This table lists mean nearest-neighbour distance, surface energy and work function for 19 films with (111) faces. All values were calculated with PBEsol in GPAW.

```
crystal       crystal structure    film  mean nearest-neighbour distance (Å)  surface energy (J/m²)  work function (eV)
Cs2GeI6(111)              Fm-3m   6.5 Å                                 3.02                    0.1                5.55
NiSi2(111)             fluorite  18.7 Å                                 2.32                    1.2                4.58
Rh(111)                     fcc   8.7 Å                                 2.65                    2.4                5.28
Te(111)                   Pm-3m   7.3 Å                                 2.99                    0.6                4.60
LaB6(111)                 Pm-3m   7.2 Å                                 1.83                    1.8                4.50
Ag(111)                     fcc  18.7 Å                                 2.85                    1.0                4.55
Al2Au(111)         antifluorite  10.4 Å                                 2.58                    1.2                4.27
W(111)                      bcc   7.3 Å                                 2.58                    4.1                4.37
Sn(111)                     fcc  16.4 Å                                 3.27                    0.4                4.15
Ta(111)                     bcc   5.7 Å                                 2.67                    3.0                3.74
Mo(111)                     bcc   3.6 Å                                 2.48                    3.4                4.18
Ge(111)                   Pm-3m   7.7 Å                                 2.57                    0.8                4.69
Au(111)                     fcc  16.5 Å                                 2.90                    1.0                5.20
Pd3Sn(111)           Cu3Au type  13.8 Å                                 2.78                    1.4                4.89
Ir(111)                     fcc  19.9 Å                                 2.69                    2.8                5.61
ScIn3(111)           Cu3Au type  10.3 Å                                 3.06                    0.7                4.16
Co(111)                     fcc   6.0 Å                                 2.43                    2.5                5.16
CoSi2(111)             fluorite   6.2 Å                                 2.28                    1.6                5.21
Nb(111)                     bcc   9.4 Å                                 2.68                    2.7                3.87
```

The work function ranges from 3.74 eV for Ta(111) to 5.61 eV for Ir(111). No clear trend links work function and surface energy in these data. Sn(111) and Mo(111) share almost the same work function: 4.15 eV against 4.18 eV. Their surface energy differs clearly: 0.4 J/m² against 3.4 J/m².